## Calculated distance to the site's neighbours and substitution energy of magnesium-doped crystals that contain tellurium

The data set covers 10 magnesium-doped crystals that contain tellurium. For each of them the table gives the distance to the site's neighbours and substitution energy, calculated with r2SCAN in the unnamed code.

```
crystal       crystal structure                                                             defect  mean distance to neighbours (Å)  substitution energy (eV)
GeTe                        R3m                                         Mg-doped, cell of 32 atoms                             3.02                     -1.65
CdHg2Te3                     C2                                         Mg-doped, cell of 24 atoms                             2.79                     -1.39
Cd2TeSe                    P3m1                                         Mg-doped, cell of 32 atoms                             2.71                     -1.12
Ga2Ag2TeSe3                Fmm2                                         Mg-doped, cell of 32 atoms                             2.61                     -0.96
ZnTe                   wurtzite                                         Mg-doped, cell of 36 atoms                             2.76                     -0.88
LiAuTe                     Fddd                                         Mg-doped, cell of 24 atoms                             2.72                     -0.80
InBi2SbTe4S2                  –                                  Mg-doped, sheet, cell of 20 atoms                             2.91                     -0.74
PbTe                  rock salt                                         Mg-doped, cell of 32 atoms                             3.11                     -0.67
GaCuTe2                   I-42d  Mg-doped, +2% biaxial strain in the (001) plane, cell of 32 atoms                             2.77                     -0.42
NbAu3Te4                  P-43m                                         Mg-doped, cell of 32 atoms                             2.75                     -0.32
```

The distance to the site's neighbours ranges from 2.61 Å for Mg-doped Ga2Ag2TeSe3 up to 3.11 Å for Mg-doped PbTe. Across this table, the distance to the site's neighbours shows no clear dependence on the substitution energy. The defects are neutral, and their energies are for atoms exchanged with the pure elements.